We calculated the density, maximum zone-centre phonon frequency without LO shift and minimum optical phonon frequency of 9 crystals that contain niobium at the PBEsol level with VASP. The values are listed in the table below.

```
crystal      structure  density (g/cm³)  max. phonon at Γ, no LO shift (cm⁻¹)  min. optical phonon at Γ (cm⁻¹)
NbMo2            P-3m1             9.88                                 240.2                            203.9
NbSiP           P4/nmm             5.67                                 474.4                            107.9
TaNbSb2             Pc            10.39                                 254.6                             71.5
HfNb            P2_1/m            11.65                                 187.8                             68.8
Li2TaNbO6           C2             5.35                                 761.4                             67.9
TaNb3Sb2As2       Pmm2             9.33                                 257.2                             56.5
BaNb2PbO6       P4/mmm             7.77                                 579.2                            -34.7
ZrNb2C        P6_3/mmc             7.52                                 636.4                            -69.2
TaNbO5            I4mm             4.46                                1022.8                           -176.3
```

The maximum zone-centre phonon frequency without LO shift and the minimum optical phonon frequency are inversely correlated in this set: a higher maximum zone-centre phonon frequency without LO shift is mostly accompanied by a lower minimum optical phonon frequency. NbSiP and HfNb depart from this trend: NbSiP has the higher maximum zone-centre phonon frequency without LO shift (474.4 cm⁻¹ against 187.8 cm⁻¹), yet its minimum optical phonon frequency is higher (107.9 cm⁻¹ against 68.8 cm⁻¹). Another such case involves Li2TaNbO6 and BaNb2PbO6. Here Li2TaNbO6 has the higher maximum zone-centre phonon frequency without LO shift (761.4 cm⁻¹ versus 579.2 cm⁻¹), whereas its minimum optical phonon frequency (67.9 cm⁻¹) is higher than that of BaNb2PbO6 (-34.7 cm⁻¹). The 3 crystals that contain oxygen have a mean minimum optical phonon frequency of -47.7 cm⁻¹, compared with 73.2 cm⁻¹ for the remainder. Across the table, the minimum optical phonon frequency is highest for NbMo2 (203.9 cm⁻¹) and lowest for TaNbO5 (-176.3 cm⁻¹).

Negative values in this table denote imaginary phonon frequencies, which indicate that the structure is not stable in this form. Calculations of this kind do not show whether all of these crystals can be made, and some of them exist only on paper.